Table: band gaps of crystals of four elements

This table covers 10 crystals of four elements. It shows band gaps. These were computed with r2SCAN, using VASP. Before these calculations, the structures had been relaxed with PBE. Note on the mass column: it is taken from the formula, not from the calculations.

| crystal | structure | mean atomic mass (u) | band gap (eV) |
|---|---|---|---|
| BaInNi2Ge | I4mm | 88.4 | 0.00 |
| Al6Sb2As3P | Cm | 55.1 | 1.49 |
| Sc2Zr2GaIn | P-6m2 | 76.2 | 0.00 |
| ZrHfPb2O6 | Amm2 | 78.0 | 3.11 |
| Na4PdPtAs4 | C2/m | 69.3 | 0.00 |
| CoNi3Si2Ge2 | Pm | 54.6 | 0.00 |
| Y4PClO4 | C2/m | 48.6 | 1.08 |
| CdSnTeSe | C2 | 109.4 | 0.00 |
| MgPbTeSe | R3m | 109.5 | 0.89 |
| Ba3HfSn2O9 | Cmmm | 64.8 | 2.41 |

Is band gap related to mean atomic mass in this table? Not in any clear way. Al6Sb2As3P and CoNi3Si2Ge2 have nearly the same mean atomic mass: 55.1 u and 54.6 u. Their band gap differs clearly: 1.49 eV against 0.00 eV. Group the crystals. 3 of them contain oxygen, with a mean band gap of 2.20 eV. The others give a mean of 0.34 eV.

These results say nothing about whether each crystal can be made. Some of them exist only on paper.